**Calculated density of states near the Fermi level and work function for films that contain tantalum**

The table lists 8 films that contain tantalum with their density of states near the Fermi level and work function, calculated with PBE in GPAW 26.7.0. All structures were taken after a relaxation with LDA.

```
crystal	crystal structure	film	DOS within 0.2 eV of the Fermi level (states/eV per atom)	work function (eV)
TaNbC2(11-20)	P-6m2	7.3 Å	0.514	4.071
Hf2Ta3(001)	C2/m	8.7 Å	1.190	3.560
TaNb2N3(11-20)	–	9 Å, Ta at the surface	0.547	4.470
TiTaAl4(100)	P2/m	6.0 Å	0.559	4.183
YTaC2(10-10)	R-3m	5.6 Å	0.580	3.818
TiTaW2(010)	Cmm2	9.0 Å	1.205	4.725
Ti4Ta(10-10)	–	13 Å, Ta at the surface	1.341	4.143
TaVC2(10-10)	R-3m	5.2 Å	0.490	4.248
```

Knowing the work function of a crystal in this table says little about its density of states near the Fermi level. A mean density of states near the Fermi level of 0.528 states/eV per atom holds for the 3 crystals that contain carbon, against 0.968 states/eV per atom for the rest. Among these crystals, TaVC2(10-10) has the lowest density of states near the Fermi level, 0.490 states/eV per atom, while that of Ti4Ta(10-10) is highest, 1.341 states/eV per atom. With work functions of 4.183 eV and 4.143 eV, TiTaAl4(100) and Ti4Ta(10-10) are almost equal in this respect. Their densities of states near the Fermi level, 0.559 states/eV per atom and 1.341 states/eV per atom, are not.